**Computed elastic constant C11 and shear modulus of crystals of space group I4/mmm**

The following table holds the elastic constant C11 and shear modulus of 17 crystals of space group I4/mmm. All values come from calculations with PET-OMat-S in UPET.

| crystal | C11 (GPa) | shear modulus (GPa) |
|---|---|---|
| Ta2VC3 | 563.2 | 186 |
| YSc4N5 | 372.6 | 140 |
| Ta2Nb3CN4 | 487.5 | 126 |
| NbW4 | 447.1 | 113 |
| CoPtMo2 | 323.8 | 112 |
| Al7CuRu8 | 346.7 | 97 |
| NiW2 | 287.1 | 58 |
| Ga2Fe9Si | 264.1 | 56 |
| ZrAgGe | 176.3 | 55 |
| Ca4As2O | 121.7 | 41 |
| BaCu2S2 | 131.4 | 32 |
| NiRu2Si6 | 192.4 | 30 |
| Pb5Te4S | 64.1 | 19 |
| Li3BrCl2 | 55.9 | 18 |
| Rb5Cd2As3 | 27.6 | 10 |
| K2CdCl4 | 37.1 | 8 |
| Na | 8.9 | 3 |

- Sorting by shear modulus, we find that the elastic constant C11 mostly rises along with it.
- A comparison of Ca4As2O and NiRu2Si6 runs against this tendency. Ca4As2O has the higher shear modulus of the two (41 GPa against 30 GPa), while its elastic constant C11 (121.7 GPa) is lower than that of NiRu2Si6 (192.4 GPa).
- The shear modulus spans from 3 GPa for Na to 186 GPa for Ta2VC3.